Here are elastic constant C11, shear modulus and lattice parameter c for 14 crystals of the CdI2 type. The calculations used PBE+D3(BJ) and were carried out in the unnamed plane-wave code.

```
crystal  C11 (GPa)  shear modulus (GPa)  c (Å)
GeSe2        108.8                18.08  5.941
HfSe2        119.1                26.83  6.087
TaSe2        150.3                36.53  6.147
HfS2         144.2                28.33  5.768
TaS2         182.3                40.10  5.796
VSe2         132.7                34.96  5.993
SnS2         125.9                22.95  5.806
ZrTe2         74.9                25.68  6.538
SnSe2        102.8                19.65  6.007
PtS2         229.8                48.90  4.658
ZrS2         136.9                27.74  5.720
TiS2         147.7                35.58  5.521
PtSe2        190.9                44.00  4.810
TiSe2        117.7                31.42  5.867
```

A higher elastic constant C11 tends to go with a smaller lattice parameter c. Compare TaSe2 with SnS2. The elastic constant C11 of TaSe2, 150.3 GPa, is higher than the 125.9 GPa of SnS2. The lattice parameter c of TaSe2, 6.147 Å, is larger than the 5.806 Å of SnS2. This goes against the tendency. In TiS2 5.521 Å, ZrS2 5.720 Å, HfS2 5.768 Å, one element goes down its group of the periodic table. The lattice parameter c increases steadily along the series. The lattice parameter c ranges from 4.658 Å for PtS2 to 6.538 Å for ZrTe2.